### Point defects in crystals that contain fluorine compared by maximum gap near the Fermi level and maximum atomic spin moment

Computed with LDA (GPAW): maximum gap near the Fermi level and maximum atomic spin moment for 8 point defects in crystals that contain fluorine.

\begin{tabular}{lrrrr}
\hline
crystal & crystal structure & defect & max. gap near the Fermi level (eV) & max. spin moment of an atom (μB) \\
\hline
RbMnF3 & cubic perovskite & Ga-doped, cell of 40 atoms & 1.0 & 4.314 \\
Na2FeCoF6 & C2/m & F vacancy (next to 2 Co), cell of 29 atoms & 0.4 & 3.653 \\
NiPtF6 & R-3 & Ni vacancy, cell of 31 atoms & 0.7 & 1.666 \\
VF4 & – & Mo-doped, sheet, cell of 20 atoms & 2.9 & 0.981 \\
H4NF & P6\_3mc & 12.5\% O & 4.4 & 0.436 \\
BaCaCl2F2 & P4mm & 12.5\% S & 3.7 & 0.382 \\
CaF2 & fluorite & F interstitial, cell of 25 atoms & 7.2 & 0.349 \\
AgAuF4 & I4/mcm & 12.5\% O & 0.2 & 0.232 \\
\hline
\end{tabular}

The maximum atomic spin moment ranges from 0.232 μB for AgAuF4 with 12.5% O to 4.314 μB for Ga-doped RbMnF3. I see no consistent link between the maximum gap near the Fermi level and the maximum atomic spin moment in these data.